For 7 crystals that contain lanthanum, the mean nearest-neighbour distance and formation energy given below were obtained from PBEsol calculations performed in VASP 6.6.1. Unlike the other quantities, the mean atomic mass is obtained from the formula rather than from the calculations.

| crystal | structure | mean nearest-neighbour distance (Å) | formation energy (eV/atom) | mean atomic mass (u) |
|---|---|---|---|---|
| LaSc3B4O12 | R32 | 1.54 | -3.1346 | 25.45 |
| NaLaTi2O6 | I-42m | 2.05 | -3.1490 | 35.36 |
| LaScFeBiO6 | R3 | 2.07 | -2.4288 | 54.47 |
| KLaZrSnO6 | P-42c | 2.17 | -2.7586 | 48.39 |
| La2PN | P4/nmm | 2.51 | -1.3542 | 80.70 |
| LaGa6 | Pm-3m | 2.54 | 0.2833 | 79.61 |
| La4LuSc3Si4 | C2/m | 2.97 | -0.6208 | 81.48 |

In most cases, the mean nearest-neighbour distance is larger where the formation energy is higher. The tendency does not hold for LaSc3B4O12 relative to NaLaTi2O6: with -3.1346 eV/atom against -3.1490 eV/atom, LaSc3B4O12 has the higher formation energy, but its mean nearest-neighbour distance of 1.54 Å is smaller than that of NaLaTi2O6, 2.05 Å. The 4 crystals that contain oxygen have a mean formation energy of -2.8678 eV/atom, the others one of -0.5639 eV/atom. The formation energy ranges from -3.1490 eV/atom for NaLaTi2O6 to 0.2833 eV/atom for LaGa6.